# Calculated change in volume per atom and distance to the site's neighbours for lead-doped crystals

For 7 lead-doped crystals, the change in volume per atom and distance to the site's neighbours were calculated with PBEsol using VASP, and the results are given below.

```
crystal	crystal structure	defect	change in volume (%)	mean distance to neighbours (Å)
Na6S2ClO8F	Fm-3m	Pb-doped, cell of 36 atoms	2.9	2.641
AlInSbAs	Pm	Pb-doped, cell of 32 atoms	2.3	2.856
NaLiSb2Se4	Cm	Pb-doped, cell of 32 atoms	2.1	3.006
AlSb	wurtzite	Pb-doped, cell of 36 atoms	1.8	2.932
InBi	zinc blende	Pb-doped, cell of 32 atoms	1.1	3.023
Al5InSb3As3	P3m1	Pb-doped, cell of 48 atoms	1.0	2.758
In5AgSe8	P-42m	Pb-doped, cell of 28 atoms	0.5	2.847
```

No clear connection between the change in volume per atom and the distance to the site's neighbours can be seen in this table. On average, the change in volume per atom is 1.2 % for the 4 crystals that contain indium and 2.3 % for the rest. Pb-doped Na6S2ClO8F has the largest change in volume per atom in the table, 2.9 %, and Pb-doped In5AgSe8 has the smallest, 0.5 %.